# Change in volume per atom and distance to the site's neighbours of point defects in crystals that contain hafnium

The values in this table were calculated, not taken from elsewhere: change in volume per atom and distance to the site's neighbours for 10 point defects in crystals that contain hafnium, from HISS runs in the unnamed plane-wave code.

```
crystal    crystal structure                      defect  change in volume (%)  mean distance to neighbours (Å)
Hf2Ge                 I4/mcm  In-doped, cell of 24 atoms                   2.0                             2.86
Hf3Si2                P4/mbm                    4.17% Nb                  -0.7                             2.73
Hf4Co7Ge6              Im-3m                    14.3% Ni                   1.1                             2.51
HfB2                  P6/mmm  Ta-doped, cell of 24 atoms                  -1.2                             2.48
HfC                rock salt  Na-doped, cell of 32 atoms                   0.8                             2.44
HfN                rock salt  Ag-doped, cell of 54 atoms                   0.6                             2.39
ZrHf2C2                 R-3m  Nb-doped, cell of 35 atoms                  -1.1                             2.32
HfNi2Si2              I4/mmm  Ge-doped, cell of 45 atoms                   0.4                             2.30
HfSiO4              I4_1/amd  Pd-doped, cell of 48 atoms                   1.8                             1.84
HfO2                P4_2/nmc                    6.25% Co                   0.8                             1.79
```

Plotting the change in volume per atom against the distance to the site's neighbours for these crystals gave no clear pattern. A close pair in distance to the site's neighbours was Nb-doped ZrHf2C2 and Ge-doped HfNi2Si2, at 2.32 Å and 2.30 Å. Their change in volume per atom was not close at all: -1.1 % and 0.4 %.